**Table of gap between filled and empty levels and maximum atomic spin moment for hafnium vacancies**

This entry collects the gap between filled and empty levels and maximum atomic spin moment of 7 hafnium vacancies. The values are results of HSE06 calculations performed with VASP. Before these calculations, the structures were relaxed with a different method, PBEsol.

\begin{tabular}{lrrrr}
\hline
crystal & crystal structure & defect & gap between filled and empty levels (eV) & max. spin moment of an atom (μB) \\
\hline
ZrHfO4 & C2/m & Hf vacancy, cell of 35 atoms & 0.00 & 0.724 \\
ZrHf3O8 & P2/m & Hf vacancy (site 2 of 2), cell of 23 atoms & 0.00 & 0.678 \\
Hf2SiSnO8 & Imm2 & Hf vacancy (site 2 of 2), cell of 23 atoms & 0.00 & 0.661 \\
HfSnO4 & Cmmm & Hf vacancy, cell of 23 atoms & 0.17 & 0.737 \\
Hf2SiGeO8 & I-4 & Hf vacancy (site 1 of 2), cell of 23 atoms & 0.35 & 0.374 \\
ZrHf2TiO8 & C2/m & Hf vacancy, cell of 35 atoms & 0.69 & 0.602 \\
HfTiO4 & Pmc2\_1 & Hf vacancy, cell of 23 atoms & 1.30 & 0.938 \\
\hline
\end{tabular}

Comparison of the maximum atomic spin moment with the gap between filled and empty levels reveals no consistent tendency in either direction.